The following table gathers calculated band gap and formation energy for 20 crystals of space group C222 that contain arsenic. The calculations were performed in VASP 6.6.1 at the PBE level. The mean atomic mass depends only on the formula and is therefore not a calculated quantity.

| crystal | band gap (eV) | formation energy (eV/atom) | mean atomic mass (u) |
|---|---|---|---|
| Al3As2P | 1.340 | -0.5302 | 43.6 |
| Ga3AsP2 | 1.057 | -0.3912 | 57.7 |
| Al4Ga2SbAs4P | 0.990 | -0.3884 | 58.3 |
| RbKMg4As2S2 | 0.962 | -0.8015 | 43.6 |
| Al3SbAs2 | 0.873 | -0.3535 | 58.8 |
| Al6Sb4AsP | 0.853 | -0.2528 | 62.9 |
| Al3In3As4P2 | 0.795 | -0.3669 | 65.6 |
| AlGa2As3 | 0.650 | -0.3928 | 65.2 |
| AlGa5As6 | 0.412 | -0.3708 | 68.8 |
| Al4Ga2As4PN | 0.309 | -0.4721 | 49.3 |
| AlGa2In3As4P2 | 0.271 | -0.3035 | 72.7 |
| In6AsP5 | 0.263 | -0.2333 | 76.6 |
| In3Sb2As | 0.000 | -0.1482 | 110.5 |
| Ga2Sb4As4PN | 0.000 | 0.2586 | 80.9 |
| Ga3In3As4P2 | 0.000 | -0.2786 | 76.3 |
| Sr2Ni3CuAs4 | 0.000 | -0.6251 | 71.5 |
| Sr2NiCu3As4 | 0.000 | -0.5477 | 72.4 |
| In2SbAs | 0.000 | 0.0260 | 106.6 |
| Ga2In4As4PN | 0.000 | -0.1520 | 78.6 |
| AlGaIn4As6 | 0.000 | -0.2830 | 83.8 |

In most cases, the crystal with the higher formation energy of a given pair is also the one with the higher mean atomic mass. The tendency does not hold for Al4Ga2SbAs4P and Sr2Ni3CuAs4. Although the formation energy of Al4Ga2SbAs4P is higher (-0.3884 eV/atom as against -0.6251 eV/atom), its mean atomic mass of 58.3 u is lower than the 71.5 u of Sr2Ni3CuAs4. The tendency is also broken by Al3SbAs2 and Sr2NiCu3As4. Of the two, Al3SbAs2 has the higher formation energy, -0.3535 eV/atom as against -0.5477 eV/atom, while its mean atomic mass (58.8 u) is nonetheless lower than that of Sr2NiCu3As4 (72.4 u). For the other crystals the mean formation energy is -0.4106 eV/atom, while for the 6 that contain antimony it is -0.1431 eV/atom.